# Comparing band gap and lattice parameter a among crystals of space group R-3 that contain tin

Using Quantum ESPRESSO 7.5 with PBE, the band gap and lattice parameter a were calculated for 8 crystals of space group R-3 that contain tin, and the results are gathered in the table.

| crystal | band gap (eV) | a (Å) |
|---|---|---|
| MgSnB2O6 | 3.60 | 4.7572 |
| CaSnB2O6 | 3.70 | 4.9048 |
| SrSnB2O6 | 3.61 | 4.9841 |
| SnPbB2O6 | 3.14 | 5.0143 |
| BaSnB2O6 | 3.57 | 5.0623 |
| MgSnO3 | 2.59 | 5.3298 |
| CdSnO3 | 0.98 | 5.5457 |
| Cu5AgSn6 | 0.00 | 7.3250 |

The lattice parameter a spans from 4.7572 Å for MgSnB2O6 up to 7.3250 Å for Cu5AgSn6. In this set the band gap and the lattice parameter a pull in opposite directions: where the band gap is larger, the lattice parameter a is mostly smaller. CaSnB2O6 does not fit this tendency: its band gap is larger than that of MgSnB2O6 (3.70 eV against 3.60 eV), yet its lattice parameter a is larger (4.9048 Å against 4.7572 Å). Splitting the table helps here: the 5 crystals that contain boron average 4.9445 Å in lattice parameter a, the remaining ones 6.0668 Å.